Crystals that contain bismuth and their band gaps

This section reports the band gaps of 8 crystals that contain bismuth. The values were computed at the G0W0@PBE level using VASP. Before these calculations, all structures were relaxed with PBE. Unlike the other columns, the mean atomic mass comes from the formula alone. Calculations of this kind do not show whether all of these crystals can be made. Some of them exist only on paper.

| crystal | structure | mean atomic mass (u) | band gap (eV) |
|---|---|---|---|
| BaLiBi | P-6m2 | 117.75 | 0.81 |
| ScNiBi | half-Heusler | 104.21 | 0.49 |
| NaBiBr2F2 | P4mm | 71.63 | 3.02 |
| BiF3 | Fm-3m | 66.49 | 5.40 |
| ScBiO3 | R3c | 60.39 | 4.05 |
| LaTiBiO6 | P312 | 54.64 | 2.85 |
| NaBiF4 | R-3m | 51.33 | 7.01 |
| LaAl2BiO6 | Imm2 | 49.78 | 4.39 |

The mean atomic mass and the band gap tend to move in opposite directions. The tendency does not hold for BiF3 and LaTiBiO6. Of the two, BiF3 has the higher mean atomic mass, at 66.49 u compared with 54.64 u. Its band gap, however, is larger: 5.40 eV compared with 2.85 eV.

Averaged over the 3 crystals that contain fluorine, the band gap is 5.14 eV. The remaining crystals average 2.52 eV. The band gap ranges from 0.49 eV for ScNiBi to 7.01 eV for NaBiF4.